Using MACE with MACE-MPA-0, the maximum zone-centre phonon frequency without LO shift and elastic constant C44 were calculated for 8 crystals of space group P-6m2. The table shows the results.

```
crystal	max. phonon at Γ, no LO shift (cm⁻¹)	C44 (GPa)
ZrHf7N8	586.7	125.65
NbRu6Mo	195.6	113.41
VMoP2	393.9	110.16
ScGaIn2O6	603.2	73.92
TiCo6Mo	248.0	69.71
Mn3Fe3Sn2	209.2	38.81
ZnBeS2	431.8	31.71
NiAuPd2Ge2	217.1	10.52
```

ZrHf7N8 has the highest elastic constant C44 in the table, 125.65 GPa, and NiAuPd2Ge2 the lowest, 10.52 GPa. No clear connection between maximum zone-centre phonon frequency without LO shift and elastic constant C44 appears among the crystals listed.